The table lists the shear modulus and Debye temperature of 8 crystals of two elements. I calculated all values with revPBE+D3(BJ) in CP2K 2026.2.

| crystal | structure | shear modulus (GPa) | elastic Debye temperature (K) |
|---|---|---|---|
| AgSe3 | Im-3m | 25.9 | 235.6 |
| GaAs | zinc blende | 46.4 | 344.7 |
| InN | wurtzite | 49.6 | 360.2 |
| GaN | wurtzite | 103.8 | 608.2 |
| AlN | wurtzite | 126.1 | 935.7 |
| MgO | rock salt | 136.2 | 959.6 |
| LuB2 | P6/mmm | 194.0 | 646.4 |
| BN | wurtzite | 404.4 | 1935.6 |

In this set, BN has the highest shear modulus and AgSe3 the lowest shear modulus, with values of 404.4 GPa and 25.9 GPa. Crystals with a higher Debye temperature mostly have a higher shear modulus as well. Against this trend, AlN has a shear modulus of 126.1 GPa, which is lower than the 194.0 GPa of LuB2, although its Debye temperature of 935.7 K is higher than the 646.4 K of LuB2. Along BN 404.4 GPa, AlN 126.1 GPa, GaN 103.8 GPa, InN 49.6 GPa, where one element moves down its group, the shear modulus falls step by step.